# A table of transverse speed of sound and Poisson's ratio for crystals of space group R-3

This table shows the transverse speed of sound and Poisson's ratio of 9 crystals of space group R-3. None of the values is measured: all were calculated in UPET with PET-OMAD-S.

```
crystal    transverse speed of sound (km/s)  Poisson's ratio
Na2MoSiO6                               5.4             0.21
MgSiS3                                  4.0             0.28
Zr3SnO8                                 3.7             0.32
AlInF6                                  3.0             0.07
CdTiO3                                  2.9             0.36
CdGeO3                                  2.8             0.35
NaSbO3                                  2.7             0.30
Mo6SbTe8                                1.6             0.34
CuAu5Sn6                                1.5             0.37
```

The Poisson's ratio ranges from 0.07 for AlInF6 to 0.37 for CuAu5Sn6. Crystals with a higher transverse speed of sound tend to have a lower Poisson's ratio. The tendency is not without exceptions. Compare MgSiS3 with AlInF6: the transverse speed of sound of MgSiS3, 4.0 km/s, is higher than the 3.0 km/s of AlInF6, and yet the Poisson's ratio of MgSiS3, 0.28, is higher than that of AlInF6, 0.07. A further exception is CdTiO3 compared with NaSbO3: its transverse speed of sound is higher (2.9 km/s against 2.7 km/s), yet its Poisson's ratio is higher (0.36 against 0.30).